## Density and volume per atom of selected crystals of space group P6_3/mmc

The density and volume per atom of 17 crystals of space group P6_3/mmc were calculated with PBE+D3(BJ), using VASP 6.6.1, and are collected in the table. The mean atomic mass column is obtained from the formula, not from the calculations.

| crystal | density (g/cm³) | mean atomic mass (u) | volume per atom (Å³) |
|---|---|---|---|
| Pb | 11.3 | 207.2 | 30 |
| Re | 21.1 | 186.2 | 15 |
| WTe2 | 10.0 | 146.3 | 24 |
| La | 6.7 | 138.9 | 34 |
| Cs | 2.1 | 132.9 | 108 |
| In | 7.3 | 114.8 | 26 |
| WSe2 | 9.5 | 113.9 | 20 |
| InSe | 5.4 | 96.9 | 30 |
| Rb | 1.7 | 85.5 | 86 |
| Ni2Si | 7.6 | 48.5 | 11 |
| GeCl2 | 2.8 | 47.8 | 29 |
| Cr2AlC | 5.5 | 35.7 | 11 |
| Li3As | 2.7 | 23.9 | 15 |
| Al2O3 | 3.3 | 20.4 | 10 |
| MgO | 3.0 | 20.2 | 11 |
| BC | 2.4 | 11.4 | 8 |
| Li | 0.6 | 6.9 | 18 |

Where the mean atomic mass is higher, the density is mostly higher too. Cs and Cr2AlC go against this: Cs has the higher mean atomic mass (132.9 u against 35.7 u), yet its density is lower (2.1 g/cm³ against 5.5 g/cm³). Although the atoms of Cs are heavier, it is the less dense of the two because they take up more room: 108 Å³ per atom against 11 Å³ for Cr2AlC. The tendency also fails for Rb and Al2O3. Although Rb has the higher mean atomic mass of the two (85.5 u, against 20.4 u for Al2O3), its density is lower: 1.7 g/cm³ as opposed to 3.3 g/cm³. The heavier atoms of Rb would by themselves raise its density, but each occupies 86 Å³ against 10 Å³ in Al2O3, and this makes Rb the less dense crystal. The highest density belongs to Re (21.1 g/cm³) and the lowest to Li (0.6 g/cm³).